The table lists the density of states near the Fermi level and change in volume per atom of 19 point defects in crystals that contain rhodium, calculated with r2SCAN in the unnamed plane-wave code.

| crystal | crystal structure | defect | DOS within 0.4 eV of the Fermi level (states/eV per atom) | change in volume (%) |
|---|---|---|---|---|
| LaRhSi | P2_13 | Sn-doped, cell of 24 atoms | 0.42 | 2.500 |
| CuRh2Se4 | spinel | I-doped, cell of 28 atoms | 0.42 | 2.003 |
| Cr3Rh | Pm-3n | Au-doped, cell of 32 atoms | 1.32 | 0.990 |
| ThRh2Si2 | I4/mmm | Al-doped, cell of 25 atoms | 0.50 | 0.818 |
| ThRhSi3 | I4mm | Zn-doped, cell of 25 atoms | 0.34 | 0.495 |
| RhRu5 | Pmm2 | 12.5% Ag | 0.87 | 0.472 |
| MnRhSb | half-Heusler | In-doped, cell of 24 atoms | 0.60 | 0.429 |
| TaAl5Rh4 | P4/mmm | Ge-doped, cell of 40 atoms | 0.34 | 0.278 |
| Li2Ga4PtRh | R-3m | 14.3% Pd, +2% biaxial strain in the (0001) plane | 0.31 | 0.033 |
| Al3Rh2Ru | P4/mmm | Zn-doped, cell of 24 atoms | 0.32 | 0.005 |
| CoRh | WC type | 12.5% Ni, +2% biaxial strain in the (0001) plane | 0.83 | -0.188 |
| Rh3Se8 | R-3 | Ni-doped, cell of 33 atoms | 0.26 | -0.234 |
| CrRh3 | Cu3Au type | Fe-doped, cell of 32 atoms | 1.00 | -0.415 |
| Rh | fcc | Si-doped, cell of 27 atoms | 1.27 | -0.457 |
| VRh | P4/mmm | Mn-doped, cell of 32 atoms | 0.95 | -0.459 |
| Rh3Si2 | P-3m1 | Fe-doped, cell of 30 atoms | 0.24 | -0.505 |
| HfRh3 | Cu3Au type | Ta-doped, cell of 32 atoms | 0.81 | -0.535 |
| Co3Rh | Cu3Au type | Cu-doped, cell of 32 atoms | 0.78 | -0.742 |
| PtRh | R-3m | 25% Ni | 1.29 | -3.360 |

At 1.32 states/eV per atom, the density of states near the Fermi level of Au-doped Cr3Rh is the highest in the set. Fe-doped Rh3Si2 has the lowest, 0.24 states/eV per atom. We see no clear trend linking the density of states near the Fermi level to the change in volume per atom in these data. Similar densities of states near the Fermi level, 1.27 states/eV per atom for Si-doped Rh and 1.29 states/eV per atom for PtRh with 25% Ni, go with distinct changes in volume per atom, -0.457 % and -3.360 %.